Mean nearest-neighbour distance, surface energy and work function across films with (001) faces

The table below gives mean nearest-neighbour distance, surface energy and work function for 13 films with (001) faces, all calculated with PBEsol using VASP 6.6.1.

| crystal | crystal structure | film | mean nearest-neighbour distance (Å) | surface energy (J/m²) | work function (eV) |
|---|---|---|---|---|---|
| In2Cd(001) | C2/m | 7.6 Å | 3.19 | 0.44 | 4.1 |
| ScBi(001) | rock salt | 14.9 Å | 2.93 | 0.58 | 4.2 |
| AgP2(001) | P2_1/c | 3.6 Å | 2.23 | 0.81 | 5.1 |
| Y(001) | fcc | 7.5 Å | 3.42 | 1.09 | 2.9 |
| HfN(001) | rock salt | 6.7 Å | 2.19 | 1.71 | 2.3 |
| IrGe(001) | Pnma | 12.5 Å | 2.46 | 1.72 | 4.7 |
| Ti(001) | fcc | 18.3 Å | 2.81 | 1.77 | 4.2 |
| RhGe(001) | Pnma | 12.9 Å | 2.44 | 1.80 | 4.6 |
| NiPdSi2(001) | P2_1/m | 5.8 Å | 2.30 | 1.90 | 4.6 |
| Ni5Pd(001) | P2/m | 12.2 Å | 2.46 | 2.39 | 5.2 |
| FeCo3(001) | P2/m | 8.1 Å | 2.43 | 2.55 | 5.2 |
| Ta(001) | bcc | 6.6 Å | 2.77 | 3.03 | 3.9 |
| Fe(001) | bcc | 8.4 Å | 2.41 | 3.05 | 4.0 |

I see no clear relation between work function and mean nearest-neighbour distance in this table.